### Crystals that contain niobium: density, formation energy and volume per atom

For 13 crystals that contain niobium, density, formation energy and volume per atom as calculated with PBEsol using the unnamed plane-wave code. Mean atomic mass comes from the formula alone.

| crystal | structure | density (g/cm³) | mean atomic mass (u) | formation energy (eV/atom) | volume per atom (Å³) |
|---|---|---|---|---|---|
| TaNb2In | P2/m | 10.55 | 120.40 | 0.2201 | 19.0 |
| Nb2Co2CuAg | Pmna | 9.51 | 79.18 | 0.1882 | 13.8 |
| CaMg14Nb | P-6m2 | 2.17 | 29.58 | 0.0992 | 22.7 |
| TaNb2C3 | R32 | 9.84 | 67.13 | -0.2237 | 11.3 |
| TaNbGe4 | F222 | 9.80 | 94.06 | -0.3396 | 15.9 |
| TiTaNbRu3 | Pmm2 | 11.50 | 104.16 | -0.4097 | 15.0 |
| Zr2Nb4C3 | P-3m1 | 7.45 | 65.57 | -0.5534 | 14.6 |
| Ta2Nb2C3N | P3m1 | 11.46 | 74.72 | -0.7574 | 10.8 |
| ZrHf2Nb2N5 | Imm2 | 10.51 | 70.41 | -1.6062 | 11.1 |
| NbAs2O6 | Pbca | 4.70 | 37.64 | -1.6346 | 13.3 |
| Hf2NbN3 | P-3m1 | 12.25 | 81.98 | -1.6491 | 11.1 |
| SrCaNb2O6 | P4/mmm | 5.32 | 40.95 | -2.8777 | 12.8 |
| HfTi2NbO8 | Cm | 5.32 | 41.26 | -3.0780 | 12.9 |

Mostly, a crystal with a higher density also has a higher mean atomic mass. For Ta2Nb2C3N the density is higher than for TaNbGe4 (11.46 g/cm³, 9.80 g/cm³), but the mean atomic mass is lower (74.72 u, 94.06 u). More room per atom (15.9 Å³ for TaNbGe4, 10.8 Å³ for Ta2Nb2C3N) makes TaNbGe4 the less dense crystal, even with heavier atoms. Density ranges from 2.17 g/cm³ for CaMg14Nb to 12.25 g/cm³ for Hf2NbN3.